The formation energy, volume per atom and band gap shown here were obtained from r2SCAN calculations in the unnamed code for 10 crystals of space group I-4 that contain oxygen. The mean atomic mass was not calculated in the runs. It was worked out from the chemical formula.

| crystal | mean atomic mass (u) | formation energy (eV/atom) | volume per atom (Å³) | band gap (eV) |
|---|---|---|---|---|
| ScBiO4 | 52.99 | -1.74 | 26.69 | 2.783 |
| ScSbO4 | 38.45 | -2.19 | 26.62 | 4.361 |
| ScAsO4 | 30.65 | -2.33 | 22.52 | 5.442 |
| ScPO4 | 23.32 | -3.02 | 21.68 | 5.789 |
| NaInRe2O8 | 53.19 | -1.77 | 15.75 | 1.816 |
| SiGeO4 | 27.45 | -2.37 | 15.26 | 5.587 |
| NaCuRe2O8 | 48.91 | -1.63 | 14.72 | 2.077 |
| MnAlCdAgO4 | 45.77 | -1.80 | 13.55 | 0.000 |
| LiAuRe2O8 | 58.69 | -1.51 | 13.42 | 1.600 |
| ZrHf2TiO8 | 52.01 | -3.64 | 10.95 | 3.894 |

When the crystals were compared, those with a higher mean atomic mass mostly had a smaller band gap. This did not hold for ScBiO4 and MnAlCdAgO4. The mean atomic mass of ScBiO4 was higher, 52.99 u against 45.77 u, yet its band gap was larger, 2.783 eV against 0.000 eV. ScPO4 came out with the largest band gap, 5.789 eV, and MnAlCdAgO4 with the smallest band gap, 0.000 eV.